## Results for crystals that contain cobalt: degree of spin polarisation near the Fermi level and volume per atom

In the table below are the degree of spin polarisation near the Fermi level and volume per atom of 7 crystals that contain cobalt. These values were not taken from elsewhere but calculated by us with MS-B86bl in VASP 6.6.1.

| crystal | structure | degree of spin polarisation (%) | volume per atom (Å³) |
|---|---|---|---|
| CoSi | CsCl type | 65.11 | 10.630 |
| MnCo | CsCl type | 81.92 | 11.436 |
| VCo | CsCl type | 62.52 | 12.065 |
| Co3Pt | Cu3Au type | 62.09 | 12.211 |
| AlCoNiIr | Pmmm | 16.64 | 12.286 |
| MnCo2Pb | Heusler | 4.78 | 13.982 |
| ZrCo | CsCl type | 53.22 | 16.437 |

As the volume per atom becomes larger, the degree of spin polarisation near the Fermi level generally becomes lower, though a few crystals may depart from this pattern. Against this trend, MnCo combines a larger volume per atom than CoSi (11.436 Å³ versus 10.630 Å³) with a degree of spin polarisation near the Fermi level that is higher (81.92 % versus 65.11 %). Among these crystals, MnCo has the highest degree of spin polarisation near the Fermi level, at 81.92 %, while MnCo2Pb has the lowest, at 4.78 %. Although the volume per atom of Co3Pt (12.211 Å³) is very close to that of AlCoNiIr (12.286 Å³), the two differ clearly in degree of spin polarisation near the Fermi level, with 62.09 % against 16.64 %.